This page collects the degrees of spin polarisation near the Fermi level of 13 crystals that contain cobalt, as calculated with optB86b-vdW in VASP. Before these calculations, all structures had been relaxed using PBE. The mean atomic mass was worked out from the formula of each crystal, not from the calculations.

```
crystal   structure  mean atomic mass (u)  degree of spin polarisation (%)
ZrCoH3         Cmcm                 30.64                             3.25
MnCoGe     P6_3/mmc                 62.17                            11.18
Fe3CoB2        Fmm2                 41.35                            13.57
Co2Pt3Rh     P4/mmm                134.34                            17.32
CoPd3B2        Fmm2                 66.64                            30.51
Co4GeSn       P-6m2                 71.18                            48.87
MnCo2Pd        P4mm                 69.81                            50.31
Mn3CoB2        Fmm2                 40.89                            50.78
Co4PtGe       P-6m2                 83.91                            56.65
FeCoNi2        Pmm2                 58.04                            59.28
CoRuH3         Cmcm                 32.61                            60.65
Co4Cu3Ag     I4/mmm                 66.78                            72.03
VFeCoGe       F-43m                 59.59                            83.58
```

Of all the entries, VFeCoGe comes out with the highest degree of spin polarisation near the Fermi level (83.58 %) and ZrCoH3 with the lowest degree of spin polarisation near the Fermi level (3.25 %). Knowing the degree of spin polarisation near the Fermi level of a crystal in this table tells one little about its mean atomic mass.